Table of density and volume per atom for crystals that contain zirconium

This table contains calculated density and volume per atom for 17 crystals that contain zirconium. Method: PBE. Program: the unnamed code. The mean atomic mass is not a calculated result. It follows from the chemical formula.

```
crystal            mean atomic mass (u)  density (g/cm³)  volume per atom (Å³)
La2Zr2O (P4/mmm)                  95.25             4.67                 33.83
Zr4B (P6/mmm)                     75.14             3.90                 31.96
NaZr2 (R-3m)                      68.48             4.43                 25.67
Na3ZrB (Pm-3m)                    34.20             2.28                 24.92
ZrWSe3 (P-3m1)                   102.40             6.93                 24.52
Zr3S2 (P6/mmm)                    67.56             5.35                 20.96
Zr2B (F-43m)                      64.42             5.35                 20.01
Zr2P3 (P-3m1)                     55.07             4.73                 19.34
Zr3H2 (P6/mmm)                    55.14             5.05                 18.12
ZrNbGe2 (I4/mmm)                  82.35             7.65                 17.87
ZrC (wurtzite)                    51.62             5.55                 15.43
Zr3TiC4 (Pm-3m)                   46.20             6.18                 12.42
ZrTa2N4 (Pmma)                    72.74             9.88                 12.22
Zr3Ti2C5 (R-3m)                   42.95             5.98                 11.92
Zr3SiO8 (Pm-3m)                   35.81             5.67                 10.48
Zr2Al3N5 (I4/mmm)                 33.34             5.29                 10.46
MgZrH4 (P4/mmm)                   19.93             3.73                  8.88
```

Across the table, the volume per atom ranges from 8.88 Å³ for MgZrH4 to 33.83 Å³ for La2Zr2O. Where the mean atomic mass is higher, the volume per atom is mostly larger as well.

The tendency does not hold in every case. Compare ZrTa2N4 and Na3ZrB: the former has the higher mean atomic mass (72.74 u against 34.20 u), but its volume per atom is smaller (12.22 Å³ against 24.92 Å³). The 3 crystals that contain boron have a mean volume per atom of 25.63 Å³, the remaining ones a mean of 17.29 Å³.